For 6 crystals that contain scandium, the density, band gap and volume per atom were calculated with LDA+U in the unnamed code and are given below. No calculation is involved in the mean atomic mass. It is fixed by the formula.

| crystal | density (g/cm³) | band gap (eV) | volume per atom (Å³) | mean atomic mass (u) |
|---|---|---|---|---|
| CuScO2 (R-3m) | 4.77 | 3.384 | 12.237 | 35 |
| ScTaVAlO8 (I-4) | 6.20 | 2.111 | 9.634 | 36 |
| Sc2TaVO8 (I-4) | 6.10 | 2.582 | 10.201 | 37 |
| Sc2InCu3O6 (C2/m) | 5.39 | 2.625 | 12.610 | 41 |
| ScIn2Cu3O6 (C2/m) | 5.99 | 1.924 | 12.975 | 47 |
| ScRh3C (Pm-3m) | 9.38 | 0.000 | 12.951 | 73 |

Crystals with a larger volume per atom tend to have a higher mean atomic mass as well. The trend does not hold for CuScO2 compared with ScTaVAlO8. With a volume per atom of 12.237 Å³ against 9.634 Å³, CuScO2 still has the lower mean atomic mass, 35 u against 36 u.

The volume per atom of ScIn2Cu3O6 (12.975 Å³) is close to that of ScRh3C (12.951 Å³). Their mean atomic masses, 47 u and 73 u, are not. In the table, ScTaVAlO8 has the smallest volume per atom, 9.634 Å³, and ScIn2Cu3O6 the largest, 12.975 Å³. Splitting the table into the 3 crystals that contain copper and the rest gives mean volumes per atom of 12.607 Å³ and 10.929 Å³.